Below are the calculated band gap and effective electron mass of 9 crystals that contain silicon. All values were obtained with WC in SIESTA 5.4.2. Prior to these calculations, the structures were relaxed with PBEsol. The band gaps from WC are, as a rule, underestimates of the measured values.

| crystal | structure | band gap (eV) | electron mass (mₑ) |
|---|---|---|---|
| SiGe5C6 | P31m | 0.7 | 0.4 |
| Si2GeSn3N8 | Imm2 | 0.9 | 0.2 |
| HfSiSn2O8 | Immm | 1.9 | 0.3 |
| HfSiGeSnO8 | Imm2 | 2.1 | 0.3 |
| HfSiGe2O8 | Immm | 2.1 | 0.3 |
| Si2Se3S | C2 | 2.4 | 0.5 |
| LuScSi2O7 | C2 | 4.7 | 2.0 |
| Si2N2O | Cmc2_1 | 5.1 | 0.5 |
| SiO2 | C2 | 6.4 | 1.4 |

SiO2 shows the largest band gap, 6.4 eV, while SiGe5C6 shows the smallest band gap, 0.7 eV. Where the band gap is larger, the effective electron mass is usually larger as well.

The tendency does not hold for HfSiSn2O8 and SiGe5C6. The band gap of HfSiSn2O8 is larger, 1.9 eV against 0.7 eV, but its effective electron mass, 0.3 mₑ, is smaller than that of SiGe5C6, 0.4 mₑ. For the 4 crystals that contain germanium, the mean band gap is 1.4 eV. For the remaining crystals it is 4.1 eV.